Sheets that contain selenium: mean nearest-neighbour distance, layer spacing and band gap

All values in the table were calculated with rev-vdW-DF2 using VASP 6.6.1. They cover the mean nearest-neighbour distance, layer spacing and band gap of 8 sheets that contain selenium.

\begin{tabular}{lrrrr}
\hline
crystal & form & mean nearest-neighbour distance (Å) & layer spacing (Å) & band gap (eV) \\
\hline
FeBi2Se4 & 2 layers & 2.768 & 12.81 & 0.0 \\
PtSe2 & 3 layers & 2.531 & 5.07 & 0.0 \\
NbTeSe & 3 layers & 2.673 & 6.73 & 0.0 \\
CdSnTeSe & 3 layers & 2.783 & 8.12 & 0.0 \\
Cr2TeSe & 3 layers & 2.473 & 6.42 & 0.0 \\
Ge2Sb4Te5Se3 & 2 layers & 2.911 & 13.64 & 0.0 \\
SnAsSe3 & 2 layers & 2.505 & 6.85 & 0.4 \\
Ge2TeSe & 2 layers & 2.687 & 5.97 & 0.8 \\
\hline
\end{tabular}

Ge2Sb4Te5Se3 has the largest mean nearest-neighbour distance in the table (2.911 Å), and Cr2TeSe has the smallest mean nearest-neighbour distance (2.473 Å). The mean nearest-neighbour distance follows the layer spacing in most cases: a larger layer spacing, a larger mean nearest-neighbour distance. SnAsSe3 has a larger layer spacing than Ge2TeSe, 6.85 Å against 5.97 Å, but a smaller mean nearest-neighbour distance, 2.505 Å against 2.687 Å. This runs against the trend.